### Table of density of states near the Fermi level and Fermi velocity for crystals that contain nitrogen

Calculated values (WC, FLEUR MaX-R8.1) of the density of states near the Fermi level and Fermi velocity for 8 crystals that contain nitrogen follow. The geometries come from a prior relaxation with r2SCAN. Unlike the other columns, the mean atomic mass needs no calculation beyond the formula.

| crystal | structure | DOS within 0.2 eV of the Fermi level (states/eV per atom) | mean Fermi velocity (×10⁵ m/s) | mean atomic mass (u) |
|---|---|---|---|---|
| GaSbN2 | R-3m | 0.17 | 4.8 | 54.9 |
| Ca2N | R-3m | 0.30 | 4.6 | 31.4 |
| HfN | rock salt | 0.30 | 11.0 | 96.2 |
| NbVCN | R3m | 0.43 | 4.5 | 42.5 |
| ZrMoN2 | R-3m | 0.53 | 4.9 | 53.8 |
| MoN | WC type | 0.55 | 6.3 | 55.0 |
| NbMoN2 | R-3m | 0.68 | 5.2 | 54.2 |
| ZrCuN2 | P3m1 | 0.95 | 2.4 | 45.7 |

Sorting by density of states near the Fermi level gives no recognisable order in Fermi velocity. Of all entries, ZrCuN2 has the highest density of states near the Fermi level, at 0.95 states/eV per atom, and GaSbN2 the lowest, at 0.17 states/eV per atom.